**A computational survey of change in volume per atom and density of states near the Fermi level in point defects in crystals that contain titanium**

The following table summarizes calculated change in volume per atom and density of states near the Fermi level for 17 point defects in crystals that contain titanium. The calculations employed rev-vdW-DF2 as implemented in VASP.

<table>
<tr><th>crystal</th><th>crystal structure</th><th>defect</th><th>change in volume (%)</th><th>DOS within 0.4 eV of the Fermi level (states/eV per atom)</th></tr>
<tr><td>HfTiSe4</td><td>P-3m1</td><td>Al-doped, cell of 24 atoms</td><td>-1.263</td><td>0.3</td></tr>
<tr><td>TiSnSe3S</td><td>Pm</td><td>16.7% As</td><td>7.063</td><td>0.3</td></tr>
<tr><td>TiWMoS6</td><td>P3m1</td><td>4.17% As</td><td>-0.409</td><td>0.3</td></tr>
<tr><td>TiSe2</td><td>CdI2 type</td><td>La-doped, cell of 27 atoms</td><td>5.671</td><td>0.3</td></tr>
<tr><td>TiPtS4</td><td>P-3m1</td><td>Cl-doped, cell of 24 atoms</td><td>1.529</td><td>0.3</td></tr>
<tr><td>TiMo3Te5Se3</td><td>P3m1</td><td>Br-doped, cell of 36 atoms</td><td>0.183</td><td>0.4</td></tr>
<tr><td>TiMo3Te6Se2</td><td>P3m1</td><td>16.7% Sb</td><td>2.336</td><td>0.4</td></tr>
<tr><td>HfTiTe2Se2</td><td>Pm</td><td>Sb-doped, cell of 24 atoms</td><td>-0.864</td><td>0.4</td></tr>
<tr><td>TiPbSe2S2</td><td>P3m1</td><td>Nb-doped, cell of 24 atoms</td><td>-0.026</td><td>0.4</td></tr>
<tr><td>TiPbSe3</td><td>R3m</td><td>14.3% Nb</td><td>0.108</td><td>0.5</td></tr>
<tr><td>TiWTe4</td><td>P-6m2</td><td>As-doped, cell of 24 atoms</td><td>-1.344</td><td>0.6</td></tr>
<tr><td>Ti3MoTe4Se4</td><td>P3m1</td><td>25% Bi</td><td>0.150</td><td>0.6</td></tr>
<tr><td>Ti2TeSe3</td><td>P3m1</td><td>As-doped, cell of 24 atoms</td><td>1.284</td><td>0.6</td></tr>
<tr><td>TiPtTe2Se2</td><td>P-3m1</td><td>25% Br</td><td>-0.651</td><td>0.7</td></tr>
<tr><td>TiCl3</td><td>R-3</td><td>25% Sn</td><td>11.495</td><td>0.7</td></tr>
<tr><td>TiTeSe</td><td>P-6m2</td><td>25% Nb</td><td>-0.179</td><td>0.8</td></tr>
<tr><td>Ti</td><td>hcp</td><td>5.56% Sr</td><td>5.184</td><td>1.3</td></tr>
</table>

No consistent trend connects the density of states near the Fermi level with the change in volume per atom in the present data. Among the crystals considered, TiCl3 with 25% Sn has the largest change in volume per atom (11.495 %), while As-doped TiWTe4 has the smallest (-1.344 %).